Below, 10 tin-doped crystals that contain phosphorus are listed together with their change in volume per atom and distance to the site's neighbours, which were obtained from GFN1-xTB calculations in tblite 0.8.0.

```
crystal     crystal structure                                                                 defect  change in volume (%)  mean distance to neighbours (Å)
Ga2AsP                     Cm      Sn-doped, +2% biaxial strain in the (010) plane, cell of 32 atoms                  1.16                            2.644
Ga2InP3                    Cm  Sn-doped, −3.6% biaxial strain in the (11-20) plane, cell of 24 atoms                  2.10                            2.620
Al6As3P2N                P31m                                             Sn-doped, cell of 36 atoms                  0.00                            2.298
Al4SbP3                 P-43m                                             Sn-doped, cell of 32 atoms                  1.36                            2.542
Al3Ga3AsP5                 Cm                                             Sn-doped, cell of 24 atoms                  1.11                            2.655
Al3AsP2                  P3m1                                             Sn-doped, cell of 54 atoms                  1.30                            2.542
InP                 rock salt                                             Sn-doped, cell of 32 atoms                 −2.03                            2.630
AlGaInP3                   C2                                             Sn-doped, cell of 36 atoms                  0.81                            2.574
GaInP2                  P-4m2                                             Sn-doped, cell of 32 atoms                 −0.06                            2.567
BP                   wurtzite                                             Sn-doped, cell of 36 atoms                  1.66                            2.173
```

The smallest distance to the site's neighbours was calculated for Sn-doped BP and the largest for Sn-doped Al3Ga3AsP5, with values of 2.173 Å and 2.655 Å respectively. No consistent trend of the distance to the site's neighbours with the change in volume per atom could be identified in the table.